**Computed formation energy and transverse speed of sound for crystals that contain antimony**

All formation energy and transverse speed of sound values for the 16 crystals that contain antimony below were calculated in Quantum ESPRESSO at the PBEsol level.

| crystal | formation energy (eV/atom) | transverse speed of sound (km/s) |
|---|---|---|
| Ca2SbF (P4/mmm) | −2.0825 | 2.995 |
| La4Bi3Sb (Pm-3m) | −1.1127 | 1.930 |
| Ca6Sb2AsN (Fm-3m) | −1.0685 | 3.047 |
| Sc4Sb3P (Pm-3m) | −1.0449 | 2.881 |
| HfIrSb (half-Heusler) | −0.9105 | 2.389 |
| KMgSb (P4/nmm) | −0.5946 | 2.176 |
| KZnSb (P4/nmm) | −0.3474 | 1.756 |
| AlGa2SbP2 (I-4m2) | −0.3103 | 3.109 |
| VRuSb (half-Heusler) | −0.1961 | 2.414 |
| Al4Sb3As (P-4m2) | −0.1760 | 2.741 |
| Al4Sb3As (R3m) | −0.1753 | 2.733 |
| In3Sb2P (Imm2) | −0.0965 | 2.073 |
| Al2BSb2As (I-4m2) | 0.0655 | 2.978 |
| Ga2BSbAs2 (I-4m2) | 0.0850 | 2.771 |
| Al2GaBSb4 (Pmm2) | 0.1197 | 2.629 |
| B4SbAs3 (P-43m) | 0.1227 | 4.535 |

The values give no clear sign that the formation energy depends on the transverse speed of sound here. Averaged over the 4 entries that contain boron, the transverse speed of sound is 3.228 km/s, compared with 2.520 km/s for the rest.